Crystals of space group R3m: calculated Fermi velocities

The values in the table were obtained from PBE calculations in CP2K 2026.2 and cover the Fermi velocities of 12 crystals of space group R3m. The geometries came from an earlier relaxation with PBEsol. The mean atomic mass was derived from the formula of each crystal rather than calculated.

| crystal | mean Fermi velocity (×10⁵ m/s) | mean atomic mass (u) |
|---|---|---|
| CoPdSO | 2.843 | 53.4 |
| VGe2Sb | 2.508 | 79.5 |
| BaZrPI | 2.124 | 96.6 |
| YAgTeO | 2.538 | 85.1 |
| Si2GeC | 8.225 | 35.2 |
| HfVSiC | 3.125 | 67.4 |
| BaHfC2 | 1.919 | 85.0 |
| GaAuTe2 | 4.385 | 130.5 |
| HfWSnC | 4.889 | 123.3 |
| CaGeCO | 1.664 | 35.2 |
| ZnPtAs2 | 6.000 | 102.6 |
| BaHfO2 | 1.922 | 87.0 |

The Fermi velocity ranged from 1.664 ×10⁵ m/s for CaGeCO to 8.225 ×10⁵ m/s for Si2GeC, so these two crystals had the lowest and the highest Fermi velocity in the set. Within this set, knowing the Fermi velocity of a crystal said little about its mean atomic mass.